# Computed volume per atom and density of selected crystals of space group C2/m that contain calcium

For 6 crystals of space group C2/m that contain calcium, the volume per atom and density were calculated with VASP 6.6.1 at the PBE level and are given in the table.

| crystal | volume per atom (Å³) | density (g/cm³) |
|---|---|---|
| CaPb2F6 | 16.6 | 6.3 |
| CaGa2O2 | 20.0 | 3.5 |
| CaB | 22.1 | 1.9 |
| Ca2Mg3C2 | 23.0 | 1.8 |
| CaSb4 | 32.5 | 5.4 |
| Ca | 42.6 | 1.6 |

Of all crystals in the table, Ca has the largest volume per atom, at 42.6 Å³. CaPb2F6 has the smallest, at 16.6 Å³. The density and the volume per atom tend to change in opposite directions: crystals with a higher density mostly have a smaller volume per atom.

The trend is broken by CaSb4 and CaB. With 5.4 g/cm³, CaSb4 has a higher density than CaB with 1.9 g/cm³, but the volume per atom of CaSb4 (32.5 Å³) is larger than that of CaB (22.1 Å³). The atoms of CaSb4 are heavier on average than those of CaB (105.4 u against 25.4 u). This is why CaSb4 is denser despite taking up more volume per atom. PBE usually gives volumes slightly larger than measured, and so densities slightly too low.